## Single layers: band gap, electron affinity and ionisation energy

For 7 single layers, band gap, electron affinity and ionisation energy as calculated with PBE+D3 using GPAW. Before these calculations, all structures were relaxed with PBE+D3(BJ).

```
crystal	band gap (eV)	electron affinity (eV)	ionisation energy (eV)
Li2TeO3	3.93	1.50	5.434
AuBr	2.16	2.96	5.120
MgZnCl4	4.58	3.32	7.903
As2Se3	0.81	4.10	4.903
Sb2Se3	0.85	4.11	4.967
BiSb3Te5Se	0.67	4.29	4.959
Bi2Se3	0.93	4.99	5.923
```

Crystals with a higher ionisation energy mostly have a larger band gap. Against the trend, BiSb3Te5Se has a higher ionisation energy than As2Se3, 4.959 eV against 4.903 eV, while its band gap of 0.67 eV is smaller than the 0.81 eV of As2Se3. Of all entries, MgZnCl4 has the highest ionisation energy and As2Se3 the lowest ionisation energy, with 7.903 eV and 4.903 eV.